**Effective electron mass, band gap and volume per atom in crystals that contain rubidium**

Here we collect the effective electron mass, band gap and volume per atom of 7 crystals that contain rubidium. The values come from calculations with PBE, run in GPAW.

<table>
<tr><th>crystal</th><th>structure</th><th>electron mass (mₑ)</th><th>band gap (eV)</th><th>volume per atom (Å³)</th></tr>
<tr><td>RbNa3F4</td><td>Pm-3m</td><td>0.6</td><td>4.7</td><td>16.7</td></tr>
<tr><td>CsRb2KI2Br2</td><td>I-4m2</td><td>0.4</td><td>3.8</td><td>49.2</td></tr>
<tr><td>Rb3NaH4</td><td>Pmmm</td><td>0.5</td><td>2.4</td><td>24.1</td></tr>
<tr><td>RbLuS2</td><td>R-3m</td><td>0.5</td><td>2.3</td><td>26.6</td></tr>
<tr><td>RbLaMgMoO6</td><td>F-43m</td><td>1.1</td><td>2.0</td><td>12.8</td></tr>
<tr><td>Rb2Au2I3Cl3</td><td>Fmm2</td><td>0.2</td><td>0.6</td><td>37.8</td></tr>
<tr><td>RbSnIBr2</td><td>P4/mmm</td><td>0.1</td><td>0.3</td><td>43.1</td></tr>
</table>

In most cases, a larger effective electron mass comes with a smaller volume per atom. CsRb2KI2Br2 and Rb2Au2I3Cl3 go against this trend. CsRb2KI2Br2 has the larger effective electron mass of the two, 0.4 mₑ against 0.2 mₑ. Yet its volume per atom is larger: 49.2 Å³ against 37.8 Å³. Of all crystals here, CsRb2KI2Br2 has the largest volume per atom, with 49.2 Å³. At the other end is RbLaMgMoO6, with 12.8 Å³.